For 8 crystals that contain tantalum, the formation energy and mean nearest-neighbour distance were computed with PBEsol in SIESTA 5.4.2, and the results appear in the table. Unlike the other columns, the mean atomic mass required no calculation beyond the formula.

```json
[
  {"crystal": "TaNbSb2 (Imm2)", "formation energy (eV/atom)": -0.045, "mean atomic mass (u)": 129, "mean nearest-neighbour distance (Å)": 2.7841},
  {"crystal": "TiTaAl9W (Fmm2)", "formation energy (eV/atom)": -0.311, "mean atomic mass (u)": 55, "mean nearest-neighbour distance (Å)": 2.6801},
  {"crystal": "TaMoC2 (C2/m)", "formation energy (eV/atom)": -0.336, "mean atomic mass (u)": 75, "mean nearest-neighbour distance (Å)": 2.1513},
  {"crystal": "TaRh3 (Cu3Au type)", "formation energy (eV/atom)": -0.625, "mean atomic mass (u)": 122, "mean nearest-neighbour distance (Å)": 2.7222},
  {"crystal": "Hf6TaC7 (R-3m)", "formation energy (eV/atom)": -1.032, "mean atomic mass (u)": 95, "mean nearest-neighbour distance (Å)": 2.2812},
  {"crystal": "Ba2TaBiO6 (P4/mmm)", "formation energy (eV/atom)": -2.625, "mean atomic mass (u)": 76, "mean nearest-neighbour distance (Å)": 2.2488},
  {"crystal": "TaAlO4 (I4_1/a)", "formation energy (eV/atom)": -3.033, "mean atomic mass (u)": 45, "mean nearest-neighbour distance (Å)": 1.8300},
  {"crystal": "Sr2TaAlO6 (P4/mmm)", "formation energy (eV/atom)": -3.269, "mean atomic mass (u)": 48, "mean nearest-neighbour distance (Å)": 2.0846}
]
```

The formation energy and the mean nearest-neighbour distance tended to go up together in this table. One exception was TaMoC2 compared with Hf6TaC7. Its formation energy was higher, at −0.336 eV/atom versus −1.032 eV/atom, but its mean nearest-neighbour distance, at 2.1513 Å, was smaller than the 2.2812 Å of Hf6TaC7. No crystal in the table exceeded the formation energy of TaNbSb2, which came to −0.045 eV/atom, and none fell below the −3.269 eV/atom of Sr2TaAlO6. The 3 crystals that contain oxygen had a mean formation energy of −2.976 eV/atom, the rest one of −0.470 eV/atom.